### Crystals that contain germanium: calculated density of states near the Fermi level and mean nearest-neighbour distance

In the table, calculated values of the density of states near the Fermi level and mean nearest-neighbour distance are given for 12 crystals that contain germanium. The calculations were performed with VASP 6.6.1 at the r2SCAN level.

\begin{tabular}{lrrr}
\hline
crystal & structure & DOS within 0.2 eV of the Fermi level (states/eV per atom) & mean nearest-neighbour distance (Å) \\
\hline
Nb2GeC & R-3m & 0.56 & 2.341 \\
Si2GeSnN4 & I-4 & 0.14 & 1.924 \\
ZrRu3Si2Ge2 & Pm & 0.43 & 2.463 \\
ZrHf3Si2Ge2 & Pm & 0.25 & 2.606 \\
Pd6Si2Ge & P-6 & 0.20 & 2.483 \\
CuGeSbSe & R3m & 0.10 & 2.444 \\
In2GeS4 & I-4m2 & 0.12 & 2.549 \\
SrGeCO & P3m1 & 0.94 & 2.102 \\
Ge3Sn & Fm-3m & 0.57 & 2.995 \\
GeSb2Se4 & R-3m & 0.35 & 2.770 \\
NiPd5Si2Ge & Amm2 & 0.21 & 2.407 \\
TiGe & P-3m1 & 0.83 & 2.504 \\
\hline
\end{tabular}

Among the crystals listed, the mean nearest-neighbour distance is largest for Ge3Sn, at 2.995 Å, and smallest for Si2GeSnN4, at 1.924 Å. No clear relation between the density of states near the Fermi level and the mean nearest-neighbour distance is apparent in this table.